Table of band gap and electron affinity for films with (110) faces

We calculate the band gap and electron affinity of 6 films with (110) faces with PBEsol+D3(BJ) in PySCF, and the table below gives the results. All structures have already been relaxed with PBEsol, and we use them as they are.

```json
[
  {"crystal": "CsCl(110)", "crystal structure": "rock salt", "film": "12.2 Å", "band gap (eV)": 4.142, "electron affinity (eV)": 1.2},
  {"crystal": "InAgS2(110)", "crystal structure": "I-42d", "film": "4.1 Å", "band gap (eV)": 1.985, "electron affinity (eV)": 4.2},
  {"crystal": "CdSe(110)", "crystal structure": "zinc blende", "film": "4.3 Å", "band gap (eV)": 1.940, "electron affinity (eV)": 3.8},
  {"crystal": "GeS2(110)", "crystal structure": "I-42d", "film": "9.8 Å", "band gap (eV)": 1.923, "electron affinity (eV)": 4.4},
  {"crystal": "InP(110)", "crystal structure": "zinc blende", "film": "8.3 Å", "band gap (eV)": 1.269, "electron affinity (eV)": 4.0},
  {"crystal": "AlP(110)", "crystal structure": "zinc blende", "film": "11.6 Å", "band gap (eV)": 1.159, "electron affinity (eV)": 4.8}
]
```

Of all entries, CsCl(110) shows the largest band gap (4.142 eV) and AlP(110) the smallest band gap (1.159 eV). Crystals with a larger electron affinity mostly have a smaller band gap. InAgS2(110) and CdSe(110) go against this tendency: InAgS2(110) has the larger electron affinity (4.2 eV against 3.8 eV), yet its band gap is larger, 1.985 eV against 1.940 eV.